This table gives calculated values of the volume per atom, Poisson's ratio and elastic constant C13 for 9 crystals of space group R3. All values come from PET-OMat-S+D3(BJ) calculations run in UPET.

| crystal | volume per atom (Å³) | Poisson's ratio | C13 (GPa) |
|---|---|---|---|
| Li2ZrSO6 | 9.20 | 0.23 | 118 |
| Ru4SiGe3 | 13.81 | 0.31 | 114 |
| In8As7P | 25.47 | 0.30 | 37 |
| Sr2CaGa3Si3H3 | 17.57 | 0.18 | 25 |
| Hf3SeS5 | 22.08 | 0.22 | 8 |
| TiPbI6 | 38.71 | 0.26 | 6 |
| TiPbBr6 | 31.98 | 0.29 | 6 |
| TiPbCl6 | 27.64 | 0.31 | 6 |
| BiSbI6 | 41.22 | 0.24 | 5 |

With 41.22 Å³, the volume per atom of BiSbI6 is the largest in this table. The volume per atom of Li2ZrSO6, 9.20 Å³, is the smallest. The volume per atom and the elastic constant C13 tend to move in opposite directions in this table, although not every pair of crystals follows the pattern. In8As7P and Sr2CaGa3Si3H3 go against this tendency. The volume per atom is 25.47 Å³ for In8As7P and 17.57 Å³ for Sr2CaGa3Si3H3, so it is larger for In8As7P, but the elastic constant C13 of In8As7P is higher: 37 GPa compared with 25 GPa. The series TiPbCl6 27.64 Å³, TiPbBr6 31.98 Å³, TiPbI6 38.71 Å³ replaces one element by the next one down its group, and each replacement raises the volume per atom. Averaged over the 3 crystals that contain lead, the volume per atom comes to 32.78 Å³. The other crystals average 21.56 Å³.